The table lists the volume per atom and formation energy of 10 crystals of space group Imm2, which we calculate with PBE+U in VASP. Unlike the other columns, the mean atomic mass comes directly from the formula rather than from the calculations.

| crystal | mean atomic mass (u) | volume per atom (Å³) | formation energy (eV/atom) |
|---|---|---|---|
| BaAl4NiO8 | 30.9 | 12.52 | -3.013 |
| SrCaFe4O8 | 34.2 | 14.33 | -2.162 |
| Cs2Cr2P2O7 | 41.8 | 20.56 | -2.106 |
| RbCrGaO4 | 38.7 | 18.09 | -2.089 |
| Mn2FeO4 | 32.8 | 11.60 | -1.919 |
| BaFe4PbO8 | 49.7 | 15.70 | -1.893 |
| Cs2Mn2Sb2O7 | 56.2 | 23.12 | -1.812 |
| VNi4GeO8 | 34.7 | 10.41 | -1.711 |
| VMnNi4O8 | 33.5 | 10.64 | -1.601 |
| EuGe6C8 | 45.6 | 14.16 | 0.667 |

The largest volume per atom belongs to Cs2Mn2Sb2O7, with 23.12 Å³. At the other end, the volume per atom of VNi4GeO8 is smallest, with 10.41 Å³. A larger volume per atom largely goes together with a higher mean atomic mass, though not for every pair of crystals. Compared with VNi4GeO8, BaAl4NiO8 has a larger volume per atom (12.52 Å³ against 10.41 Å³) but a lower mean atomic mass (30.9 u against 34.7 u), contrary to the trend. Close agreement in volume per atom, 14.33 Å³ for SrCaFe4O8 and 14.16 Å³ for EuGe6C8, comes with a clear difference in mean atomic mass, 34.2 u and 45.6 u. Separating the 3 crystals that contain nickel from the rest gives mean values of volume per atom of 11.19 Å³ and 16.79 Å³, respectively.